Minimum direct gaps of crystals of two elements

Using FLEUR MaX-R8.1 with LDA, we obtained the minimum direct gaps of 17 crystals of two elements, listed below. All structures had been relaxed with PBE before these calculations. The mean atomic mass is not a calculated result but follows directly from the formula.

```
crystal              minimum direct gap (eV)  mean atomic mass (u)
SiGe (wurtzite)                          0.3                    50
RuSi (zinc blende)                       0.4                    65
Cu2O (Pn-3m)                             0.5                    48
In2O3 (C2/m)                             0.6                    56
GaP (R-3m)                               1.0                    50
AlAs (zinc blende)                       1.6                    51
Na2O (Pnma)                              1.7                    21
MgTe (zinc blende)                       2.1                    76
AlP (wurtzite)                           2.2                    29
CdF2 (Pbcn)                              2.7                    50
MgO (Pm-3n)                              2.7                    20
SiC (P3m1)                               2.8                    20
BP (zinc blende)                         3.4                    21
ZrO2 (rutile)                            3.5                    41
Li2S (antifluorite)                      4.0                    15
ZrO2 (Pbcn)                              4.1                    41
AlN (rock salt)                          5.4                    20
```

The minimum direct gap and the mean atomic mass broadly move in opposite directions: where the minimum direct gap is larger, the mean atomic mass is mostly lower. Compare ZrO2 (Pbcn) and MgO: the minimum direct gap is larger for ZrO2 (Pbcn) (4.1 eV against 2.7 eV), while the mean atomic mass of ZrO2 (Pbcn) is higher (41 u against 20 u). Another counterexample comes from MgTe and SiGe. Although MgTe shows the larger minimum direct gap of the two, at 2.1 eV against 0.3 eV, its mean atomic mass is higher, with 76 u for MgTe and 50 u for SiGe. For the 3 crystals that contain silicon, the minimum direct gap averages 1.2 eV. The other crystals average 2.5 eV.